All values below are calculated results, not measurements: maximum shift of a host atom and outward shift of the neighbours of 9 point defects in crystals that contain tellurium, obtained with GFN1-xTB using tblite.

```
crystal,crystal structure,defect,max. shift of a host atom (Å),mean outward shift of neighbours (Å)
W2Mo2TeSe7,P3m1,"W vacancy (next to 6 Se), cell of 35 atoms",0.05,0.0
CdPb3Te4,R-3m,"Pb-on-Te antisite (next to 6 Pb), cell of 32 atoms",0.07,0.0
Pt3TeSe4S,Cm,"S-on-Se antisite (site 4 of 4), cell of 27 atoms",0.07,0.0
Be4TeSe3,P-43m,"Se vacancy, cell of 31 atoms",0.11,-0.1
W4TeS7,P3m1,"S vacancy (site 3 of 7), cell of 35 atoms",0.12,-0.1
CdPb3Te2Se2,R-3m,"Se-on-Pb antisite (next to 6 Se), cell of 32 atoms",0.35,-0.1
Mo5Te2Se8,–,"Te vacancy (site 2 of 2), sheet, cell of 29 atoms",0.35,-0.2
Mo4TeSe7,P3m1,"Mo vacancy (site 1 of 4), cell of 47 atoms",0.48,-0.2
W3TeS5,–,"W vacancy (next to 5 S and 1 Te), sheet, cell of 26 atoms",0.56,-0.1
```

As outward shift of the neighbours goes up, maximum shift of a host atom mostly goes down: entries with a larger outward shift of the neighbours usually show a smaller maximum shift of a host atom. The tendency breaks for the W vacancy in W3TeS5 and the Te vacancy in Mo5Te2Se8. Although the outward shift of the neighbours of the W vacancy in W3TeS5 (-0.1 Å) is larger than that of the Te vacancy in Mo5Te2Se8 (-0.2 Å), the maximum shift of a host atom of the W vacancy in W3TeS5 (0.56 Å) is larger than that of the Te vacancy in Mo5Te2Se8 (0.35 Å). Maximum shift of a host atom ranges from 0.05 Å for the W vacancy in W2Mo2TeSe7 to 0.56 Å for the W vacancy in W3TeS5.